UPET calculations at the PET-OMat-S+D3(BJ) level supplied the mean nearest-neighbour distance, Young's modulus, elastic constant C33 and density of the 11 crystals that contain lutetium collected here.

```json
[
  {"crystal": "LuTaO4", "structure": "R-3m", "mean nearest-neighbour distance (Å)": 2.098, "Young's modulus (GPa)": 303.6, "C33 (GPa)": 331.30, "density (g/cm³)": 10.688},
  {"crystal": "Lu2O3", "structure": "P-3m1", "mean nearest-neighbour distance (Å)": 2.203, "Young's modulus (GPa)": 144.6, "C33 (GPa)": 188.18, "density (g/cm³)": 10.665},
  {"crystal": "LuAgTeSe", "structure": "R3m", "mean nearest-neighbour distance (Å)": 2.864, "Young's modulus (GPa)": 47.7, "C33 (GPa)": 72.36, "density (g/cm³)": 8.202},
  {"crystal": "LuCuBiI", "structure": "P3m1", "mean nearest-neighbour distance (Å)": 2.700, "Young's modulus (GPa)": 5.6, "C33 (GPa)": 34.74, "density (g/cm³)": 8.153},
  {"crystal": "LuY2Ni3Sb3", "structure": "P3m1", "mean nearest-neighbour distance (Å)": 2.684, "Young's modulus (GPa)": 172.5, "C33 (GPa)": 183.36, "density (g/cm³)": 8.147},
  {"crystal": "LuCuIN", "structure": "P3m1", "mean nearest-neighbour distance (Å)": 2.165, "Young's modulus (GPa)": 94.5, "C33 (GPa)": 116.65, "density (g/cm³)": 8.127},
  {"crystal": "LuTlPI", "structure": "R3m", "mean nearest-neighbour distance (Å)": 2.863, "Young's modulus (GPa)": 50.8, "C33 (GPa)": 44.53, "density (g/cm³)": 7.380},
  {"crystal": "LaLuO3", "structure": "P-6m2", "mean nearest-neighbour distance (Å)": 2.287, "Young's modulus (GPa)": 90.3, "C33 (GPa)": 322.42, "density (g/cm³)": 6.097},
  {"crystal": "LuVS4", "structure": "I4_1/amd", "mean nearest-neighbour distance (Å)": 2.228, "Young's modulus (GPa)": 61.3, "C33 (GPa)": 126.83, "density (g/cm³)": 4.353},
  {"crystal": "LuScB2S6", "structure": "R-3", "mean nearest-neighbour distance (Å)": 1.973, "Young's modulus (GPa)": 79.4, "C33 (GPa)": 79.46, "density (g/cm³)": 3.682},
  {"crystal": "LuScCl6", "structure": "R3", "mean nearest-neighbour distance (Å)": 2.508, "Young's modulus (GPa)": 20.1, "C33 (GPa)": 20.53, "density (g/cm³)": 3.329}
]
```

Across the table, Young's moduli run from 5.6 GPa for LuCuBiI to 303.6 GPa for LuTaO4. In most rows, Young's modulus and elastic constant C33 move together: a higher Young's modulus usually comes with a higher elastic constant C33. LuY2Ni3Sb3 and LaLuO3 do not fit the pattern. The Young's modulus of LuY2Ni3Sb3, 172.5 GPa, is higher than that of LaLuO3, 90.3 GPa, but its elastic constant C33 is lower: 183.36 GPa versus 322.42 GPa. Among the 3 crystals that contain oxygen, the mean Young's modulus is 179.5 GPa, compared with 66.5 GPa among the others.